The following table gives calculated values for the band gap and formation energy of 10 crystals that contain zirconium. The calculations were carried out in the unnamed code with r2SCAN+D3(BJ).

```json
[
  {"crystal": "ZrO2", "structure": "P4_2/nmc", "band gap (eV)": 4.6, "formation energy (eV/atom)": -3.7607},
  {"crystal": "BaCaZr2O6", "structure": "Cmmm", "band gap (eV)": 3.7, "formation energy (eV/atom)": -3.5648},
  {"crystal": "ZrTiO4", "structure": "Pmma", "band gap (eV)": 2.4, "formation energy (eV/atom)": -3.5008},
  {"crystal": "Zr3Hf2S10", "structure": "C2/m", "band gap (eV)": 1.2, "formation energy (eV/atom)": -1.8862},
  {"crystal": "Zr3SnO8", "structure": "Pm-3m", "band gap (eV)": 1.1, "formation energy (eV/atom)": -3.1945},
  {"crystal": "Zr3Se2S4", "structure": "C2/m", "band gap (eV)": 0.9, "formation energy (eV/atom)": -1.7786},
  {"crystal": "ZrTiSe6", "structure": "Pm", "band gap (eV)": 0.4, "formation energy (eV/atom)": -1.0955},
  {"crystal": "Zr3Te2Se2S2", "structure": "C2", "band gap (eV)": 0.4, "formation energy (eV/atom)": -1.4915},
  {"crystal": "Zr3TiTe8", "structure": "R-3m", "band gap (eV)": 0.0, "formation energy (eV/atom)": -0.9771},
  {"crystal": "ZrTiSi3Ge", "structure": "C2", "band gap (eV)": 0.0, "formation energy (eV/atom)": -0.5174}
]
```

In most cases, a crystal whose band gap is larger has a formation energy that is lower. Not every crystal fits this picture. For Zr3Hf2S10 the band gap is 1.2 eV, which is larger than the 1.1 eV of Zr3SnO8, but for Zr3SnO8 the formation energy is -3.1945 eV/atom, and that of Zr3Hf2S10, -1.8862 eV/atom, is higher. It is useful to divide the table into two groups. For the 4 crystals that contain oxygen, the mean band gap is 3.0 eV. For the other crystals it is 0.5 eV.